For 11 crystals of space group Pmn2_1 we ran PET-OMat-S calculations in UPET. The table shows the resulting volume per atom and Debye temperature.

| crystal | volume per atom (Å³) | elastic Debye temperature (K) |
|---|---|---|
| TiTaO4 | 11.484 | 508 |
| Ti2SiC | 12.279 | 636 |
| HfTiN | 14.011 | 467 |
| Ti2NiPtSi2 | 14.138 | 459 |
| ZrTiN | 14.339 | 578 |
| TiMoSi2 | 14.516 | 547 |
| Ta2NbCrP4 | 15.234 | 459 |
| IrGeP | 16.252 | 411 |
| HfTiNi2Sn2 | 18.268 | 357 |
| InPd2Sb | 20.013 | 199 |
| AlInAs2 | 26.334 | 290 |

Crystals with a larger volume per atom tend to have a lower Debye temperature, though not in every case. The tendency does not hold for ZrTiN and TiTaO4. The volume per atom of ZrTiN is 14.339 Å³ and that of TiTaO4 is 11.484 Å³, but the Debye temperature of ZrTiN (578 K) is higher than that of TiTaO4 (508 K). TiMoSi2 is also an exception when compared with HfTiN. Its volume per atom is larger, 14.516 Å³ compared with 14.011 Å³, while its Debye temperature is higher, 547 K compared with 467 K. Crystals that contain titanium (7 of them) have a mean volume per atom of 14.148 Å³, whereas the other crystals average 19.458 Å³. AlInAs2 comes out on top in volume per atom, at 26.334 Å³, while TiTaO4 sits at the bottom with 11.484 Å³.

Calculations of this kind do not tell us whether all of these crystals can actually be made. Some of them exist only on paper.